Table of density of states near the Fermi level and density for crystals that contain phosphorus

The table lists the density of states near the Fermi level and density of 9 crystals that contain phosphorus. All values were calculated with PBEsol in VASP 6.6.1.

| crystal | DOS within 0.2 eV of the Fermi level (states/eV per atom) | density (g/cm³) |
|---|---|---|
| AlB4AsP4 (Imm2) | 0.13 | 3.33 |
| In2B3P5 (Imm2) | 0.04 | 4.32 |
| ZnCu2P2 (I4/mmm) | 0.31 | 5.93 |
| Cd3AsP (Pmm2) | 0.11 | 6.09 |
| Zr2AuPO6 (P4/mmm) | 0.32 | 6.47 |
| SrAg2BiP (I4mm) | 0.43 | 7.74 |
| TaVMoP3 (P-6) | 0.47 | 8.21 |
| Au4SiPbP4 (Amm2) | 0.27 | 9.61 |
| SrPt2BiP (I4mm) | 0.50 | 11.01 |

SrPt2BiP has the highest density in the table, at 11.01 g/cm³. AlB4AsP4 has the lowest, at 3.33 g/cm³. Where the density of states near the Fermi level is higher, the density is mostly higher too. Zr2AuPO6 and Au4SiPbP4 do not fit the tendency. The density of states near the Fermi level is 0.32 states/eV per atom for Zr2AuPO6 and 0.27 states/eV per atom for Au4SiPbP4. The density is 6.47 g/cm³ for Zr2AuPO6 and 9.61 g/cm³ for Au4SiPbP4, so the density of Zr2AuPO6 is lower.